## On the elastic constant C13, volume per atom and elastic constant C33 of crystals that contain hafnium

In this section we turn to 13 crystals that contain hafnium, whose elastic constant C13, volume per atom and elastic constant C33 were calculated with PET-OMat-S using UPET and are set out in the table below.

```
crystal       structure  C13 (GPa)  volume per atom (Å³)  C33 (GPa)
Hf2AgSb3          P-4m2       61.3                 22.99        141
ScHfSn           P4/nmm       52.2                 23.43        167
HfAu3              R-3m      117.1                 18.70        225
HfTaFe4          P6_3mc       69.4                 13.48        233
HfCo4Ge6          I-42m       71.8                 15.02        274
HfTaAl3C4         P-6m2      103.4                 11.55        329
HfPtRuSi2         I-4m2      123.2                 15.65        353
ZrHfTaN3          P-3m1      218.8                 11.50        366
HfTiVN3            P3m1      171.2                 10.12        415
HfTiTa2Nb2C6       P3m1      172.1                 11.33        473
HfRuN2            P-3m1      221.1                 11.19        480
ZrHf2WN4          P-3m1      195.6                 11.76        491
HfNbN2           P4/mmm      128.8                 11.34        562
```

Comparing the elastic constant C33 with the volume per atom, one finds that a higher elastic constant C33 goes with a smaller volume per atom in most of the table. The tendency does not hold everywhere. Compared with HfTiVN3, ZrHf2WN4 has the higher elastic constant C33 (491 GPa against 415 GPa) but a volume per atom that is larger, 11.76 Å³ against 10.12 Å³. Among the 5 crystals that contain nitrogen, the volume per atom is 11.18 Å³ on average, while the remaining crystals give a mean of 16.52 Å³. The volumes per atom range from 10.12 Å³ for HfTiVN3 up to 23.43 Å³ for ScHfSn.